The following table gathers calculated values of the lattice parameter a and formation energy for 6 crystals of space group P4/mbm that contain oxygen. All of them come from MACE-MPA-0 calculations carried out in MACE 0.3.16.

| crystal | a (Å) | formation energy (eV/atom) |
|---|---|---|
| Sr2GaSbO6 | 5.561 | -2.36 |
| MgHfO3 | 5.570 | -3.01 |
| NaNbO3 | 5.570 | -2.57 |
| SrTiO3 | 5.574 | -3.30 |
| SrHfO3 | 5.784 | -3.54 |
| SrZrO3 | 5.841 | -3.39 |

The lattice parameter a spans a range from 5.561 Å for Sr2GaSbO6 to 5.841 Å for SrZrO3. On the whole, the lattice parameter a is smaller in crystals whose formation energy is higher, although not in every case. One exception is SrZrO3: its formation energy of -3.39 eV/atom is higher than that of SrHfO3 (-3.54 eV/atom), but its lattice parameter a, 5.841 Å, is larger than the 5.784 Å of SrHfO3. No simple group trend appears in SrTiO3 5.574 Å, SrZrO3 5.841 Å, SrHfO3 5.784 Å: as one element moves down its group, the lattice parameter a does not change monotonically.